## Films that contain hafnium: work function and density of states near the Fermi level

For 10 films that contain hafnium, the work function and density of states near the Fermi level were calculated with WC in Quantum ESPRESSO, and the results are collected in the table. The geometries come from an earlier relaxation with PBEsol.

```json
[
  {"crystal": "HfSi(10-10)", "crystal structure": "NiAs type", "film": "15.9 Å", "work function (eV)": 4.542, "DOS within 0.2 eV of the Fermi level (states/eV per atom)": 0.3},
  {"crystal": "HfCoNiSi2(100)", "crystal structure": "I-4m2", "film": "7.4 Å", "work function (eV)": 4.510, "DOS within 0.2 eV of the Fermi level (states/eV per atom)": 0.8},
  {"crystal": "HfRu(110)", "crystal structure": "CsCl type", "film": "11.3 Å", "work function (eV)": 4.455, "DOS within 0.2 eV of the Fermi level (states/eV per atom)": 0.6},
  {"crystal": "HfC(001)", "crystal structure": "–", "film": "12 Å, Hf at the surface", "work function (eV)": 4.216, "DOS within 0.2 eV of the Fermi level (states/eV per atom)": 0.1},
  {"crystal": "Hf3W2C5(001)", "crystal structure": "–", "film": "12 Å, W at the surface", "work function (eV)": 4.085, "DOS within 0.2 eV of the Fermi level (states/eV per atom)": 0.5},
  {"crystal": "HfTa2N3(10-10)", "crystal structure": "–", "film": "8 Å, Hf at the surface", "work function (eV)": 3.865, "DOS within 0.2 eV of the Fermi level (states/eV per atom)": 0.3},
  {"crystal": "Hf2NiCu(010)", "crystal structure": "Amm2", "film": "9.7 Å", "work function (eV)": 3.774, "DOS within 0.2 eV of the Fermi level (states/eV per atom)": 1.0},
  {"crystal": "Hf4Nb2Si3(100)", "crystal structure": "–", "film": "10 Å, Nb at the surface", "work function (eV)": 3.700, "DOS within 0.2 eV of the Fermi level (states/eV per atom)": 1.0},
  {"crystal": "Hf2Ta3(001)", "crystal structure": "–", "film": "9 Å, Hf at the surface", "work function (eV)": 3.478, "DOS within 0.2 eV of the Fermi level (states/eV per atom)": 1.2},
  {"crystal": "ZrHf(11-20)", "crystal structure": "WC type", "film": "4.8 Å", "work function (eV)": 3.375, "DOS within 0.2 eV of the Fermi level (states/eV per atom)": 1.3}
]
```

As a rule, a larger work function goes with a lower density of states near the Fermi level, though the pattern is not strict. HfCoNiSi2(100) and HfTa2N3(10-10) go against this tendency. The work function of HfCoNiSi2(100) is larger (4.510 eV against 3.865 eV), while its density of states near the Fermi level is higher: 0.8 states/eV per atom against 0.3 states/eV per atom.